## Maximum shift of a host atom, defect formation energy and outward shift of the neighbours of point defects in crystals that contain bismuth

Here we have calculated the maximum shift of a host atom, defect formation energy and outward shift of the neighbours for 14 point defects in crystals that contain bismuth, using PBE+D3(BJ) as the method and the unnamed code as the program, and collected the results in a table.

| crystal | crystal structure | defect | max. shift of a host atom (Å) | defect formation energy (eV) | mean outward shift of neighbours (Å) |
|---|---|---|---|---|---|
| ScBiTe2S | R3m | Bi vacancy (site 1 of 2), cell of 29 atoms | 2.554 | 1.4 | -0.50 |
| Bi4Te3Se3 | Pm | Bi vacancy (site 6 of 8), cell of 39 atoms | 1.829 | 2.2 | -0.24 |
| BiSbSe3 | R3m | Sb-on-Se antisite (next to 3 Sb), −0.5% biaxial strain in the (0001) plane, cell of 35 atoms | 0.114 | 1.0 | -0.06 |
| PdBi2 | I4/mmm | Bi vacancy, −1.2% biaxial strain in the (001) plane, cell of 26 atoms | 0.192 | 0.9 | -0.06 |
| TaBiS4 | Cm | Bi vacancy, cell of 35 atoms | 0.733 | 1.8 | -0.04 |
| Bi4Te3S3 | P2/m | S-on-Te antisite (3-fold site), cell of 30 atoms | 0.064 | -0.3 | -0.03 |
| InBi4SbTe9 | P1 | Bi vacancy (site 4 of 4), cell of 29 atoms | 0.508 | 2.1 | -0.03 |
| Bi2I5Br | Cm | Br-on-I antisite (site 1 of 3), cell of 24 atoms | 0.084 | -0.2 | -0.02 |
| Bi2Te3 | R-3m | Bi vacancy, cell of 34 atoms | 0.142 | 2.0 | -0.02 |
| BiSbTe3 | Cm | Bi-on-Te antisite (site 2 of 9), cell of 40 atoms | 0.059 | 1.0 | -0.02 |
| Bi2Sb4Te9 | Cm | Bi vacancy (site 2 of 2), cell of 29 atoms | 0.466 | 1.9 | -0.01 |
| Bi2TeSe2 | R-3m | Bi-on-Se antisite, cell of 35 atoms | 0.079 | 1.1 | 0.01 |
| LiBiBr2Cl2 | Cmmm | Br-on-Cl antisite, cell of 24 atoms | 0.156 | 0.3 | 0.13 |
| VBiP2Br2 | Pm | Br vacancy (2-fold site), cell of 23 atoms | 0.436 | 1.7 | 0.27 |

- The defect formation energy and the maximum shift of a host atom generally go up together here: where the defect formation energy is higher, the maximum shift of a host atom is usually larger too.
- An exception can be found in the Bi vacancy in Bi2Te3 and the Bi vacancy in ScBiTe2S. With 2.0 eV, the Bi vacancy in Bi2Te3 has a higher defect formation energy than the Bi vacancy in ScBiTe2S with 1.4 eV, yet its maximum shift of a host atom (0.142 Å) is smaller than the maximum shift of a host atom of the Bi vacancy in ScBiTe2S (2.554 Å).
- If we separate the crystals that contain sulfur from the others, we find a mean maximum shift of a host atom of 1.117 Å for these 3 and 0.370 Å for the remaining ones.
- Of all the crystals listed, the Bi vacancy in ScBiTe2S has the largest maximum shift of a host atom (2.554 Å) and the Bi-on-Te antisite in BiSbTe3 the smallest (0.059 Å).

We treat every defect as neutral, and the energies assume that atoms are exchanged with the pure elements.